The table lists effective hole mass, minimum direct gap and effective electron mass for 8 crystals of three elements, calculated with PBE in VASP. The structures used here were relaxed with LDA in advance. Unlike the other columns, the mean atomic mass is taken from the formula.

| crystal | structure | hole mass (mₑ) | mean atomic mass (u) | minimum direct gap (eV) | electron mass (mₑ) |
|---|---|---|---|---|---|
| W2Pb3O9 | R-3c | 0.845 | 80.95 | 2.9 | 1.709 |
| Si3Ge3N8 | Imm2 | 0.760 | 29.59 | 2.3 | 0.367 |
| ScInN2 | Pmmn | 0.565 | 46.95 | 2.0 | 0.711 |
| Al2AsP | P3m1 | 0.378 | 39.96 | 1.8 | 0.379 |
| Ga2BP3 | Cc | 0.284 | 40.53 | 1.5 | 0.289 |
| TiSiO4 | Cmmm | 1.768 | 23.32 | 1.1 | 0.849 |
| Ga2AsP | P3m1 | 0.204 | 61.34 | 0.8 | 0.184 |
| Zr3Si5C8 | P-4 | 0.720 | 31.89 | 0.4 | 0.458 |

Where the effective electron mass is larger, the effective hole mass is mostly larger as well. The trend does not hold for ScInN2 and Si3Ge3N8. ScInN2 has the larger effective electron mass, 0.711 mₑ against 0.367 mₑ, but its effective hole mass is smaller, 0.565 mₑ against 0.760 mₑ.